# Crystals that contain cobalt: calculated maximum atomic spin moments

The following table gives calculated maximum atomic spin moments for 8 crystals that contain cobalt. The calculations used LDA and were carried out in SIESTA. The mean atomic mass is listed for reference only. It is taken from the formula and was not calculated.

```
crystal          structure  max. spin moment of an atom (μB)  mean atomic mass (u)
CoBi2Te4              R-3m                             0.000                 141.0
CoCuAgSn             F-43m                             0.000                  87.3
TaCo2          cubic Laves                             0.000                  99.6
Co2SiGe             Pmn2_1                             0.003                  54.6
Co5Re3                Pmm2                             1.029                 106.7
CoNiCu2               P3m1                             1.435                  61.2
KCoO2               P4/nmm                             2.409                  32.5
KCoF3     cubic perovskite                             2.620                  31.0
```

Sorting by mean atomic mass and by maximum atomic spin moment gives broadly opposite orders, since crystals with a higher mean atomic mass tend to have a smaller maximum atomic spin moment. When Co5Re3 and CoCuAgSn are compared, the tendency is reversed: Co5Re3 has the higher mean atomic mass, 106.7 u against 87.3 u, yet its maximum atomic spin moment is larger, 1.029 μB against 0.000 μB.